### Mean nearest-neighbour distance and formation energy of crystals that contain indium

I calculated the mean nearest-neighbour distance and formation energy of 9 crystals that contain indium with PBEsol, using VASP 6.6.1, and the table lists the results.

```
crystal               mean nearest-neighbour distance (Å)  formation energy (eV/atom)
GaIn4BN6 (P3)                                       1.867                     -0.1476
HfIn2WO7 (Cm)                                       1.957                     -2.0939
ZrInN2 (P4/nmm)                                     2.278                     -0.8381
Al2In2SbP3 (Cmm2)                                   2.470                     -0.2577
In6Sb4AsP (P3m1)                                    2.705                     -0.0805
Sc2In2GeSnSe8 (C222)                                2.716                     -0.7671
InAg6Sn (P4/mmm)                                    2.932                     -0.0392
Sc2In (P6_3/mmc)                                    2.955                     -0.4240
InPbTe2 (P4/mmm)                                    3.159                     -0.3009
```

The mean nearest-neighbour distance ranges from 1.867 Å for GaIn4BN6 to 3.159 Å for InPbTe2. I find no clear connection between mean nearest-neighbour distance and formation energy among these crystals.